Listed are 15 crystals that contain aluminium with their minimum direct gaps, as calculated in the unnamed plane-wave code with r2SCAN. Before these calculations, the structures had been relaxed with PBE. The mean atomic mass was not calculated but followed from the formula.

| crystal | mean atomic mass (u) | minimum direct gap (eV) |
|---|---|---|
| Al2Ga2SbAs3 (R3m) | 67 | 0.15 |
| AlGa2In2As5 (R3m) | 77 | 0.25 |
| GaAlSb2 (R3m) | 85 | 0.51 |
| AlIn3B2P6 (Cm) | 48 | 0.87 |
| AlIn2P3 (P3m1) | 58 | 1.48 |
| Sc3Al2N5 (Immm) | 26 | 1.55 |
| K2NaAlAs2 (Ibam) | 46 | 1.75 |
| Al2Te3 (P6_1) | 87 | 1.85 |
| ScAlN2 (R-3m) | 25 | 1.97 |
| Zn6Al3GaO12 (Cm) | 33 | 1.98 |
| Al2Se3 (P6_1) | 58 | 2.98 |
| AlBiO3 (R3c) | 57 | 3.47 |
| ZnAl6SiN8 (Pm) | 23 | 4.35 |
| Al2O3 (P6_1) | 20 | 5.02 |
| KAlF4 (I-4m2) | 24 | 7.24 |

A tendency showed between minimum direct gap and mean atomic mass: as one rose, the other mostly fell. Al2Se3 and Sc3Al2N5 did not fit the tendency. Al2Se3 had the larger minimum direct gap, 2.98 eV against 1.55 eV, and still the higher mean atomic mass, 58 u against 26 u.

Averaged over the 4 crystals that contain gallium, the minimum direct gap was 0.72 eV. For the rest it was 2.96 eV. The minimum direct gap ranged from 0.15 eV for Al2Ga2SbAs3 to 7.24 eV for KAlF4.